The table below lists the mean nearest-neighbour distance and maximum zone-centre phonon frequency without LO shift of 10 crystals that contain magnesium. All values were calculated with revPBE+D3(BJ) in SIESTA 5.4.2. These results do not establish that every crystal listed can be made. Some exist only as computed structures.

```
crystal     structure  mean nearest-neighbour distance (Å)  max. phonon at Γ, no LO shift (cm⁻¹)
MgGeN2            R3m                                 1.89                                 803.7
MgZnO2          P-6m2                                 2.02                                 522.3
MgSnN2            R3m                                 2.06                                 654.5
Mg4As2S         P-6m2                                 2.51                                 458.2
Mg3Se2S         I-4m2                                 2.51                                 366.4
Mg4As2Se        P-6m2                                 2.54                                 436.0
Mg4As2Te        P-6m2                                 2.58                                 423.9
MgCd2Te2Se       P3m1                                 2.68                                 310.5
CaMgTeSe          R3m                                 2.86                                 277.1
SrMgTeSe          R3m                                 2.93                                 251.3
```

Crystals with a larger mean nearest-neighbour distance mostly have a lower maximum zone-centre phonon frequency without LO shift, though this is a tendency and not a strict rule. Mg4As2Se and Mg3Se2S go against this trend. Mg4As2Se has the larger mean nearest-neighbour distance of the two (2.54 Å against 2.51 Å), yet its maximum zone-centre phonon frequency without LO shift (436.0 cm⁻¹) is higher than that of Mg3Se2S (366.4 cm⁻¹). The mean nearest-neighbour distance ranges from 1.89 Å for MgGeN2 to 2.93 Å for SrMgTeSe.